**The maximum gap near the Fermi level, distance to the site's neighbours and maximum atomic spin moment of point defects in crystals that contain silicon from calculation**

We calculated the maximum gap near the Fermi level, distance to the site's neighbours and maximum atomic spin moment of 8 point defects in crystals that contain silicon with r2SCAN in the unnamed plane-wave code and list the results below.

| crystal | crystal structure | defect | max. gap near the Fermi level (eV) | mean distance to neighbours (Å) | max. spin moment of an atom (μB) |
|---|---|---|---|---|---|
| ZnAg2SiS4 | Pc | In-doped, cell of 32 atoms | 1.18 | 2.638 | 0.23 |
| SnSiO4 | I-4 | Ag-doped, cell of 30 atoms | 1.93 | 1.950 | 0.17 |
| In2Si2O7 | C2/m | Fe-doped, cell of 44 atoms | 0.97 | 1.798 | 3.03 |
| Ni2SiO4 | spinel | F-doped, cell of 28 atoms | 1.02 | 1.595 | 1.70 |
| SiO2 | I-42d | 6.25% Li | 4.87 | 1.830 | 0.55 |
| ZnAg2SiTe4 | I-4 | Bi-doped, cell of 40 atoms | 0.79 | 2.950 | 0.11 |
| HfSiO4 | I4_1/amd | 25% V | 1.14 | 2.124 | 0.98 |
| K6Si2O7 | P2_1/c | N-doped, cell of 30 atoms | 1.96 | 1.730 | 0.52 |

The distance to the site's neighbours broadly decreases as the maximum atomic spin moment increases across the table. The trend does not hold for HfSiO4 with 25% V relative to N-doped K6Si2O7. The maximum atomic spin moment is larger for HfSiO4 with 25% V (0.98 μB) than for N-doped K6Si2O7 (0.52 μB), while the distance to the site's neighbours is larger for HfSiO4 with 25% V (2.124 Å) than for N-doped K6Si2O7 (1.730 Å). Bi-doped ZnAg2SiTe4 has the largest distance to the site's neighbours in the table, at 2.950 Å, and F-doped Ni2SiO4 the smallest, at 1.595 Å.